Values for distance to the site's neighbours and change in volume per atom of 11 point defects in crystals that contain sulfur come from MACE-MPA-0 calculations run in MACE.

| crystal | crystal structure | defect | mean distance to neighbours (Å) | change in volume (%) |
|---|---|---|---|---|
| SnS2 | Fd-3m | C-doped, cell of 24 atoms | 2.17 | -1.599 |
| HgS | P3_221 | I-doped, cell of 24 atoms | 2.93 | -1.449 |
| ScS | R-3m | 12.5% Ti, +3% biaxial strain in the (111) plane | 2.62 | -0.979 |
| ZrS | Pmmn | 12.5% Hf, +1% biaxial strain in the (100) plane | 2.68 | -0.347 |
| BeCd3SeS3 | R3m | As-doped, cell of 32 atoms | 2.25 | 0.168 |
| Ga4CdBi4S | Cm | Ge-doped, cell of 30 atoms | 2.79 | 0.205 |
| MgZnCdS3 | P3m1 | Hg-doped, cell of 36 atoms | 2.56 | 0.212 |
| LuS | rock salt | 6.25% Cl | 2.84 | 0.657 |
| MgBe4Se4S | Imm2 | Sb-doped, cell of 50 atoms | 2.55 | 1.444 |
| ZnCd6Se3S4 | R3m | Sb-doped, cell of 42 atoms | 2.77 | 1.706 |
| Mg3SeS2 | P3m1 | P-doped, cell of 24 atoms | 2.49 | 1.965 |

The change in volume per atom says little about the distance to the site's neighbours here.